Overview of the calculated volume per atom and minimum direct gap of crystals that contain boron

Listed below are the volume per atom and minimum direct gap of 8 crystals that contain boron, as calculated with r2SCAN+D4 in VASP.

```
crystal,structure,volume per atom (Å³),minimum direct gap (eV)
BN,zinc blende,5.86,9.56
GaBAsN,P-6m2,16.15,0.98
BPO4,I-4,10.37,8.57
AlB2AsP2,I-4m2,14.95,0.92
BP,zinc blende,11.51,3.66
AlB3N4,P-6m2,10.71,3.09
B2SbP,P-4m2,14.50,0.80
GaB3N4,Imm2,10.45,2.58
```

Values of the volume per atom range from 5.86 Å³ for BN to 16.15 Å³ for GaBAsN. In most cases, the volume per atom is smaller where the minimum direct gap is larger. The tendency does not hold for GaBAsN and B2SbP. With a minimum direct gap of 0.98 eV, GaBAsN exceeds B2SbP (0.80 eV), but its volume per atom, 16.15 Å³, is larger than that of B2SbP, 14.50 Å³.